The values below are calculated, not measured. They give the mean nearest-neighbour distance, surface energy and work function of 15 films that contain phosphorus, from LDA runs in VASP 6.6.1.

```
crystal	crystal structure	film	mean nearest-neighbour distance (Å)	surface energy (J/m²)	work function (eV)
B2PN(11-20)	R3m	4.3 Å	1.5997	1.267	5.71
BP(110)	zinc blende	4.8 Å	1.9100	2.380	5.99
B3SbAsP(11-20)	P3m1	5.1 Å	1.9896	1.566	5.69
Os2P2NCl(010)	Pc	16.8 Å	2.0624	0.605	5.41
MnNiP(010)	Pnma	5.2 Å	2.2146	2.418	5.02
WP2(010)	Cmc2_1	22.2 Å	2.2638	1.825	5.12
GaP(0001)	R-3m	18.9 Å	2.2916	1.714	4.85
PdPTe(010)	Cm	3.6 Å	2.3062	0.574	4.95
ZnSnP2(110)	I-42d	5.9 Å	2.3597	0.948	5.33
MoP(11-20)	WC type	9.6 Å	2.3975	2.845	4.78
Ga2SbP(11-20)	R3m	6.1 Å	2.4018	0.716	5.08
Ga3SbAsP(100)	Imm2	6.0 Å	2.4162	0.798	4.92
WP(100)	Pnma	5.7 Å	2.4183	2.600	5.29
TaNbAsP(100)	Imm2	6.7 Å	2.4620	2.792	4.88
Nb2AsP(010)	Imm2	8.4 Å	2.4954	2.917	4.81
```

The work function ranges from 4.78 eV for MoP(11-20) to 5.99 eV for BP(110). Crystals with a larger work function mostly have a smaller mean nearest-neighbour distance. There are exceptions. GaP(0001) and WP(100) are a counterexample. With 5.29 eV against 4.85 eV, WP(100) has the larger work function. But its mean nearest-neighbour distance is larger: 2.4183 Å, against 2.2916 Å for GaP(0001).